I ran PBEsol calculations in the unnamed code for 12 crystals that contain zinc, and the table gives the resulting volume per atom and transverse speed of sound.

```
crystal       structure  volume per atom (Å³)  transverse speed of sound (km/s)
ZnF2             rutile                 11.60                               2.7
Zn2CdC3N6          C2/m                 11.27                               2.6
ZnIn2S4          spinel                 21.16                               2.5
Mg2Zn2CdTe5        Imm2                 31.25                               1.8
ZnCdSi2As4          I-4                 22.46                               2.8
Zn2CdHg2Te5        Imm2                 31.70                               1.6
ZnNiGe2           P-3m1                 15.46                               2.4
Zn2Hg2TeSe2S       P3m1                 25.91                               1.6
Zn2AlAgO4         I-42m                 12.07                               2.2
MgZn4O5            Imm2                 11.79                               2.8
ZnAu2GeTe4          I-4                 29.28                               1.6
MgZn5Te6          P-31m                 23.39                               1.3
```

As a rule, though not without exceptions, a higher transverse speed of sound goes together with a smaller volume per atom in this table. An exception is Mg2Zn2CdTe5: its transverse speed of sound (1.8 km/s) is higher than that of MgZn5Te6 (1.3 km/s), yet its volume per atom (31.25 Å³) is larger than that of MgZn5Te6 (23.39 Å³). Likewise, ZnCdSi2As4 has a higher transverse speed of sound than Zn2AlAgO4 (2.8 km/s compared with 2.2 km/s), while the volume per atom of ZnCdSi2As4, 22.46 Å³, is larger than the 12.07 Å³ found for Zn2AlAgO4. For the 5 crystals that contain tellurium, the transverse speed of sound averages 1.6 km/s. The remaining crystals average 2.6 km/s.